Calculated maximum shift of a host atom, outward shift of the neighbours and defect formation energy of oxygen vacancies in crystals that contain oxygen

Each row of the table is one of 13 oxygen vacancies in crystals that contain oxygen, with its maximum shift of a host atom, outward shift of the neighbours and defect formation energy as obtained from MACE-MPA-0 calculations in MACE 0.3.16.

| crystal | crystal structure | defect | max. shift of a host atom (Å) | mean outward shift of neighbours (Å) | defect formation energy (eV) |
|---|---|---|---|---|---|
| AlGa2InO6 | Cm | O vacancy (next to 2 Al), cell of 29 atoms | 0.684 | 0.083 | 5.90 |
| ZnGa2O4 | spinel | O vacancy, cell of 27 atoms | 0.206 | -0.009 | 5.12 |
| ScGa3O6 | Cm | O vacancy (next to 1 Ga and 2 Sc), cell of 29 atoms | 1.129 | -0.191 | 5.14 |
| HfTiO4 | C2/m | O vacancy (site 2 of 4), cell of 35 atoms | 0.184 | 0.088 | 5.36 |
| ZrSiO | P4/nmm | O vacancy, cell of 23 atoms | 0.066 | 0.014 | 5.61 |
| Na3SbO3 | I-43m | O vacancy, cell of 27 atoms | 0.278 | 0.037 | 4.27 |
| CaCdBi4O12 | Pm | O vacancy (site 2 of 8), cell of 35 atoms | 0.361 | 0.134 | 0.73 |
| AlBiO3 | R3c | O vacancy, cell of 39 atoms | 0.522 | 0.181 | 5.06 |
| Al4GaCuO8 | F-43m | O vacancy (next to 3 Al and 1 Ga), cell of 27 atoms | 0.496 | -0.068 | 5.95 |
| KBa4Sb3O | I4/mcm | O vacancy, cell of 35 atoms | 0.343 | 0.336 | 5.30 |
| Ba2TeO | C2/m | O vacancy, +0.75% biaxial strain in the (11-20) plane, cell of 35 atoms | 0.326 | 0.271 | 4.67 |
| ZnBeO2 | I-42d | O vacancy, cell of 31 atoms | 0.356 | 0.292 | 5.37 |
| ZrHf3O8 | P1 | O vacancy (site 7 of 8), cell of 23 atoms | 0.157 | 0.074 | 6.16 |

At 0.336 Å, the outward shift of the neighbours of the O vacancy in KBa4Sb3O is the largest in this set, while the O vacancy in ScGa3O6 has the smallest outward shift of the neighbours, -0.191 Å. The values in the table do not show any clear tendency linking the outward shift of the neighbours with the defect formation energy. Taken together, the 4 crystals in the table that contain gallium have a mean outward shift of the neighbours of -0.046 Å. For the other crystals, the mean is 0.159 Å. The defects are neutral, and their energies are for atoms exchanged with the pure elements.